### Debye temperature, elastic constant C33 and Poisson's ratio for a set of crystals of space group P-4m2

Listed below are 8 crystals of space group P-4m2 with their Debye temperature, elastic constant C33 and Poisson's ratio. These are calculated values, obtained with PET-MAD-S 1.6+D3(BJ) in UPET.

| crystal | elastic Debye temperature (K) | C33 (GPa) | Poisson's ratio |
|---|---|---|---|
| GaInP2 | 345.76 | 111.26 | 0.2744 |
| Mg2ZnCdTe4 | 187.96 | 54.87 | 0.3319 |
| In3CuP2Te2 | 232.44 | 78.18 | 0.3158 |
| GePbC2 | 425.16 | 201.30 | 0.2323 |
| GaInAs2 | 272.95 | 90.46 | 0.2742 |
| GaInSb2 | 215.51 | 67.85 | 0.2803 |
| ZnHgS2 | 213.01 | 87.78 | 0.3670 |
| GaIn2As2P | 280.22 | 94.94 | 0.2820 |

The Poisson's ratio and the Debye temperature tend to move in opposite directions: crystals with a higher Poisson's ratio mostly show a lower Debye temperature. An exception can be seen in GaInP2, whose Poisson's ratio (0.2744) is higher than that of GaInAs2 (0.2742), while its Debye temperature (345.76 K) is higher than that of GaInAs2 (272.95 K). For GaInP2 0.2744, GaInAs2 0.2742, GaInSb2 0.2803, in which one element is replaced by the next one down its group, the Poisson's ratio follows no consistent direction. In the table, ZnHgS2 has the highest Poisson's ratio and GePbC2 the lowest Poisson's ratio, with values of 0.3670 and 0.2323 respectively.